## Table of formation energy and bulk modulus for crystals that contain antimony

For 9 crystals that contain antimony, the table gives formation energy and bulk modulus as calculated with PBE in VASP.

\begin{tabular}{lrrr}
\hline
crystal & structure & formation energy (eV/atom) & bulk modulus (GPa) \\
\hline
B6Sb & R-3m & 0.0311 & 160 \\
TaNbSb2 & Imm2 & -0.0530 & 131 \\
PdSb & NiAs type & -0.4296 & 105 \\
Al3InSbAs3 & R3m & -0.3227 & 57 \\
Ga5SbAs4 & R3m & -0.2881 & 56 \\
InSb7 & Im-3m & 0.1958 & 56 \\
GaIn2SbAs2 & I-4m2 & -0.1850 & 46 \\
AlGa3InSb5 & R3m & -0.1367 & 43 \\
Ga2InSb3 & P3m1 & -0.1321 & 41 \\
\hline
\end{tabular}

No clear link between formation energy and bulk modulus appears in these data. The formation energy ranges from -0.4296 eV/atom for PdSb to 0.1958 eV/atom for InSb7. The 3 crystals that contain arsenic have a mean formation energy of -0.2653 eV/atom, the others one of -0.0874 eV/atom.